Each row gives electron affinity, band gap and ionisation energy for one of 10 films that contain gallium. The values come from PBE+D4 calculations in CP2K. All structures had first been relaxed using PBEsol.

| crystal | crystal structure | film | electron affinity (eV) | band gap (eV) | ionisation energy (eV) |
|---|---|---|---|---|---|
| AlGaPN(11-20) | P3m1 | 3.5 Å | 3.2 | 2.5 | 5.72 |
| GaAl3N4(11-20) | P3m1 | 4.7 Å | 3.6 | 1.9 | 5.45 |
| GaP(110) | zinc blende | 3.8 Å | 3.8 | 1.8 | 5.59 |
| GaN(10-10) | wurtzite | 11.0 Å | 4.0 | 1.6 | 5.64 |
| AlGa3Sb4(010) | Cm | 4.3 Å | 3.8 | 1.1 | 4.87 |
| Ga3In3SbAs5(100) | – | 12 Å, Sb at the surface | 3.9 | 1.0 | 4.85 |
| GaInAs2(100) | – | 12 Å, As at the surface | 4.0 | 0.9 | 4.98 |
| Al3Ga2SbAs4(11-20) | R3m | 8.1 Å | 4.2 | 0.9 | 5.06 |
| AlGa4As5(100) | I-4 | 13.5 Å | 4.1 | 0.8 | 4.91 |
| GaB2As3(110) | Cmc2_1 | 16.1 Å | 3.8 | 0.8 | 4.57 |

A higher ionisation energy tends to go with a larger band gap. This is a tendency, not a strict rule. Compare Al3Ga2SbAs4(11-20) with AlGa3Sb4(010). The ionisation energy is 5.06 eV for Al3Ga2SbAs4(11-20) and 4.87 eV for AlGa3Sb4(010). The band gap is 0.9 eV for Al3Ga2SbAs4(11-20) and 1.1 eV for AlGa3Sb4(010), so Al3Ga2SbAs4(11-20) has the smaller band gap despite its higher ionisation energy. Of the crystals listed, 3 contain nitrogen. Their mean band gap is 2.0 eV, against 1.0 eV for the others.